Here are 8 crystals of space group C2 with their density, effective hole mass, formation energy and volume per atom, calculated with PBEsol using the unnamed plane-wave code.

```
crystal	density (g/cm³)	hole mass (mₑ)	formation energy (eV/atom)	volume per atom (Å³)
Al2Ag2TeSe3	5.2	0.3	-0.494	25.4
Zn2Cd3Sn3O8	6.7	0.8	-1.138	14.9
SiC3O8	3.1	1.8	-1.406	8.6
Rb2Ag2SiGeO6	4.9	1.1	-1.550	16.4
K2Ag2SiGeO6	4.6	1.1	-1.559	14.7
Cs2Ag2SiGeO6	5.3	1.1	-1.563	17.7
ScInGe2O7	5.0	1.5	-2.142	12.7
Li4TiCO6	2.6	2.0	-2.226	9.9
```

Crystals with a larger effective hole mass mostly have a smaller volume per atom, though not in every case. Compare Cs2Ag2SiGeO6 with Zn2Cd3Sn3O8. The effective hole mass of Cs2Ag2SiGeO6 is larger (1.1 mₑ against 0.8 mₑ), and still its volume per atom of 17.7 Å³ is larger than that of Zn2Cd3Sn3O8, which is 14.9 Å³. Averaged over the 4 crystals that contain silver, the effective hole mass comes to 0.9 mₑ. For the rest it is 1.5 mₑ.